Calculations with PBEsol in the unnamed plane-wave code give the distance to the site's neighbours, change in volume per atom and substitution energy of the 10 point defects in crystals that contain calcium listed here.

```
crystal    crystal structure                      defect  mean distance to neighbours (Å)  change in volume (%)  substitution energy (eV)
CaZnO2                  P3m1  Ag-doped, cell of 48 atoms                             2.22                 -0.48                       6.3
BaCaTi2O6               Amm2  Cs-doped, cell of 40 atoms                             2.91                  0.74                       5.4
Ca2NCl                  R-3m  Si-doped, cell of 28 atoms                             2.74                  5.72                       4.1
Ca5Si3                I4/mcm  Al-doped, cell of 32 atoms                             3.29                  1.34                       0.9
CaCu2O3                 Pmmn  Ag-doped, cell of 48 atoms                             2.20                  0.92                       0.9
CaLiSn                 P-6m2  Zn-doped, cell of 36 atoms                             2.76                 -0.65                       0.0
Ca3GeO                  Imma  Bi-doped, cell of 30 atoms                             3.38                  1.15                      -0.1
CaCdBiF               P4/nmm  Te-doped, cell of 32 atoms                             3.22                  0.68                      -0.2
Ca4In2N             I4_1/amd  Se-doped, cell of 28 atoms                             2.74                  5.64                      -0.3
CaSc2O4                 Cmcm   Y-doped, cell of 42 atoms                             2.32                 -0.40                      -0.5
```

The largest change in volume per atom in the table belongs to Si-doped Ca2NCl (5.72 %), the smallest to Zn-doped CaLiSn (-0.65 %). The change in volume per atom does not follow the distance to the site's neighbours in any clear way for these crystals. For Si-doped Ca2NCl the distance to the site's neighbours is 2.74 Å and for Zn-doped CaLiSn it is 2.76 Å, almost the same. Their change in volume per atom, at 5.72 % and -0.65 %, is clearly different.

Defect energies here are for neutral defects, with atoms exchanged with the pure elements.